Calculated values of minimum direct gaps for crystals of space group P4/mmm

The table reports minimum direct gaps for 11 crystals of space group P4/mmm. These values were not measured but calculated, with WC in GPAW. The geometries used here had been obtained beforehand by relaxation with PBEsol. No calculation is required for the mean atomic mass, which is determined by the formula.

| crystal | minimum direct gap (eV) | mean atomic mass (u) |
|---|---|---|
| ScInN2 | 0.940 | 46.9 |
| SrCaHf2O6 | 3.635 | 58.1 |
| ZrHfSn2O6 | 1.690 | 60.3 |
| BaSrZr2O6 | 3.466 | 50.3 |
| CaTi2PbO6 | 1.538 | 43.9 |
| ZrSnPb2O6 | 2.373 | 72.0 |
| Sr2ZrSnO6 | 3.740 | 48.1 |
| Ba2TiSnO6 | 2.096 | 53.7 |
| Ba2TiPbO6 | 0.439 | 62.6 |
| BaZr2PbO6 | 3.424 | 62.3 |
| Ba2ZrHfO6 | 3.441 | 64.0 |

A clear correlation between mean atomic mass and minimum direct gap is not found in the present data. Nearly matching mean atomic masses (62.6 u and 62.3 u) are found for Ba2TiPbO6 and BaZr2PbO6, yet their minimum direct gaps of 0.439 eV and 3.424 eV are clearly distinct.